For 9 crystals of space group P6_222, the minimum direct gap and effective electron mass given here were calculated with r2SCAN, using VASP.

| crystal | minimum direct gap (eV) | electron mass (mₑ) |
|---|---|---|
| GeSe2 | 0.43 | 0.09 |
| SiSe2 | 1.27 | 0.20 |
| GeS2 | 1.30 | 0.21 |
| SiS2 | 2.37 | 0.34 |
| SnO2 | 2.67 | 0.36 |
| TiO2 | 3.96 | 1.21 |
| SiO2 | 6.48 | 0.52 |
| CO2 | 7.04 | 1.22 |
| BeF2 | 9.01 | 0.67 |

As a rule, though with some exceptions, the crystals with the larger effective electron masses also have the larger minimum direct gaps. TiO2 goes against this trend. Its effective electron mass is larger than that of SiO2, 1.21 mₑ against 0.52 mₑ. Yet its minimum direct gap is smaller, 3.96 eV against 6.48 eV. The minimum direct gap ranges from 0.43 eV for GeSe2 to 9.01 eV for BeF2.